Here we give calculated maximum gap near the Fermi level and maximum atomic spin moment for 17 point defects in crystals that contain manganese. All values come from HSE06 runs in VASP 6.6.1. Before these calculations, the crystal structures were relaxed with PBEsol.

| crystal | crystal structure | defect | max. gap near the Fermi level (eV) | max. spin moment of an atom (μB) |
|---|---|---|---|---|
| MnNi3F8 | P2/m | Mn-on-Ni antisite (site 1 of 2), cell of 24 atoms | 4.241 | 4.61 |
| MnH2O2 | – | Mn vacancy, sheet, cell of 34 atoms | 2.156 | 4.60 |
| MnGeO3 | R-3 | In-doped, cell of 40 atoms | 2.407 | 4.55 |
| MnNiCl4 | – | 16.7% In, sheet | 3.049 | 4.55 |
| MnO | R-3m | Bi-doped, −3.6% biaxial strain in the (0001) plane, cell of 28 atoms | 2.545 | 4.52 |
| MnCd4Te5 | I-4 | Te vacancy (next to 4 Cd), cell of 29 atoms | 2.031 | 4.47 |
| MnCr2O4 | spinel | Bi-doped, cell of 28 atoms | 2.534 | 4.45 |
| MnBi2Se4 | C2/m | Se vacancy (site 3 of 4), cell of 27 atoms | 0.875 | 4.44 |
| K6MnSe4 | P6_3mc | Se vacancy (7-fold site), cell of 43 atoms | 1.466 | 4.44 |
| MnGeP2Se6 | – | Se vacancy, sheet, cell of 29 atoms | 1.712 | 4.43 |
| Mn3O4 | I4_1/amd | Fe-doped, cell of 28 atoms | 0.835 | 4.42 |
| MnS | R-3m | Se-doped, cell of 28 atoms | 2.559 | 4.39 |
| BaLa2MnS5 | I4/mcm | Lu-doped, cell of 36 atoms | 1.738 | 4.27 |
| K2V2MnO7 | P-42_1m | V vacancy, cell of 23 atoms | 1.569 | 4.13 |
| K2MnS2 | Ibam | 25% Ba | 1.700 | 4.06 |
| CsKMnH6 | F-43m | Cs vacancy, cell of 35 atoms | 4.145 | 3.21 |
| Ca2Mn3O8 | C2/m | Cr-doped, cell of 26 atoms | 2.760 | 2.98 |

For these crystals, knowing the maximum atomic spin moment says little about the maximum gap near the Fermi level. In this set, the maximum gap near the Fermi level is largest for the Mn-on-Ni antisite in MnNi3F8 (4.241 eV) and smallest for Fe-doped Mn3O4 (0.835 eV).